### A table of formation energy and minimum direct gap for crystals that contain tin

The table below collects the formation energy and minimum direct gap for 19 crystals that contain tin, computed with rVV10 in VASP 6.6.1. Unlike the other columns, the mean atomic mass follows from the formula alone.

```
crystal	mean atomic mass (u)	formation energy (eV/atom)	minimum direct gap (eV)
CdSn5S6 (Cmm2)	75	-0.45	0.4
HfSnSe2S2 (P3m1)	87	-0.93	1.1
BaSnO2 (P4mm)	72	-2.07	1.3
Ge7SnTe8 (Cm)	103	-0.13	0.5
Ge3SnTe2Se2 (Pm)	94	-0.21	0.6
HfSnSeS3 (P3m1)	79	-0.99	1.2
GeSnSb4S8 (C2/m)	67	-0.39	0.4
GeSnO2 (Cm)	56	-1.26	1.8
TaSn2BiO6 (Pmm2)	72	-1.86	1.6
GeSnTeSe (Pm)	99	-0.25	0.4
Ge4Sn4TeSe7 (Pm)	90	-0.33	0.7
Ge2Sn2TeSe2S (Pm)	88	-0.32	0.7
Ge6Sn2Te3Se5 (Pm)	91	-0.23	0.6
SnO (wurtzite)	67	-1.09	1.5
GeSnSb4Te8 (R-3m)	121	-0.15	0.2
CdSnO2 (Cm)	66	-1.22	1.5
ZnSnO2 (P4/nmm)	54	-1.33	1.5
Zn3SnTeSe3 (Pm)	85	-0.46	1.2
Sn4TeS7 (P3m1)	69	-0.19	0.7
```

On the whole, formation energy and minimum direct gap pull in opposite directions, in the sense that crystals whose formation energy is higher mostly have a smaller minimum direct gap. Take Sn4TeS7 and CdSn5S6, though. The formation energy of Sn4TeS7 is higher, -0.19 eV/atom to -0.45 eV/atom, but its minimum direct gap, at 0.7 eV, is larger than the 0.4 eV of CdSn5S6. Next, Ge3SnTe2Se2 and GeSnSb4S8 give us one more exception. Even though Ge3SnTe2Se2 has the higher formation energy (-0.21 eV/atom, compared with -0.39 eV/atom for GeSnSb4S8), the minimum direct gap of Ge3SnTe2Se2 is larger, at 0.6 eV against 0.4 eV. If we take just the 6 crystals that contain oxygen, their formation energy averages -1.47 eV/atom, against -0.39 eV/atom for the other crystals. Of all the crystals here, Ge7SnTe8 gives the highest formation energy, -0.13 eV/atom, and BaSnO2 the lowest formation energy, -2.07 eV/atom.